# Table of lattice thermal conductivity at 300 K, density and volume per atom for crystals of space group I-4m2 that contain sulfur

Listed below are 7 crystals of space group I-4m2 that contain sulfur with their lattice thermal conductivity at 300 K, density and volume per atom. All values were computed with PET-OMAD-S using UPET.

```json
[
  {"crystal": "MgCd2S3", "lattice thermal conductivity at 300 K (W/(m K))": 8.8, "density (g/cm³)": 4.0, "volume per atom (Å³)": 23.97},
  {"crystal": "MgHg2S3", "lattice thermal conductivity at 300 K (W/(m K))": 1.3, "density (g/cm³)": 5.9, "volume per atom (Å³)": 24.30},
  {"crystal": "In2CuAsS2", "lattice thermal conductivity at 300 K (W/(m K))": 6.8, "density (g/cm³)": 5.2, "volume per atom (Å³)": 23.11},
  {"crystal": "Zn2CdS3", "lattice thermal conductivity at 300 K (W/(m K))": 14.0, "density (g/cm³)": 4.5, "volume per atom (Å³)": 20.93},
  {"crystal": "Mg2Zn2CdS5", "lattice thermal conductivity at 300 K (W/(m K))": 10.0, "density (g/cm³)": 3.5, "volume per atom (Å³)": 21.57},
  {"crystal": "MgZn2S3", "lattice thermal conductivity at 300 K (W/(m K))": 16.0, "density (g/cm³)": 3.4, "volume per atom (Å³)": 20.28},
  {"crystal": "Mg2CdS3", "lattice thermal conductivity at 300 K (W/(m K))": 8.6, "density (g/cm³)": 3.1, "volume per atom (Å³)": 23.24}
]
```

Extremes of lattice thermal conductivity at 300 K: maximum 16.0 W/(m K) (MgZn2S3), minimum 1.3 W/(m K) (MgHg2S3). Crystals with a larger volume per atom tend to have a lower lattice thermal conductivity at 300 K.

An exception is MgCd2S3: its volume per atom is larger than that of In2CuAsS2 (23.97 Å³ against 23.11 Å³), yet its lattice thermal conductivity at 300 K is higher (8.8 W/(m K) against 6.8 W/(m K)). For the 3 members that contain zinc, the mean lattice thermal conductivity at 300 K is 13.3 W/(m K). For all other members it is 6.4 W/(m K).